For 12 point defects in crystals that contain phosphorus, the maximum gap near the Fermi level and substitution energy were calculated with PBEsol using VASP. The results are collected in the following table.

| crystal | crystal structure | defect | max. gap near the Fermi level (eV) | substitution energy (eV) |
|---|---|---|---|---|
| SrZn2P2 | P-3m1 | Si-doped, cell of 30 atoms | 0.49 | 1.832 |
| CdGeP2 | I-42d | N-doped, cell of 32 atoms | 0.54 | 0.785 |
| Al7Sb3As2P2 | R3m | Si-doped, cell of 42 atoms | 0.59 | 1.788 |
| BP | wurtzite | Si-doped, cell of 36 atoms | 0.64 | 1.582 |
| Al4Ga4As5P3 | Pm | Ge-doped, cell of 32 atoms | 0.72 | 1.636 |
| Al2InAsP2 | P3m1 | Si-doped, cell of 24 atoms | 0.72 | 2.026 |
| AlIn4P5 | R3m | Cd-doped, cell of 30 atoms | 0.79 | 0.935 |
| LiMgP | half-Heusler | Si-doped, cell of 48 atoms | 1.12 | 2.823 |
| Al5As4P | R3m | In-doped, cell of 30 atoms | 1.20 | 0.594 |
| KMgP | Cmme | Ba-doped, −4.5% biaxial strain in the (110) plane, cell of 24 atoms | 1.51 | 0.322 |
| TaPO5 | C2/c | As-doped, cell of 28 atoms | 3.64 | 4.142 |
| BPO4 | I-4 | Si-doped, cell of 30 atoms | 6.95 | 1.392 |

No clear relation between the substitution energy and the maximum gap near the Fermi level is apparent in this table.

The defects are neutral, and their energies refer to atoms exchanged with the pure elements.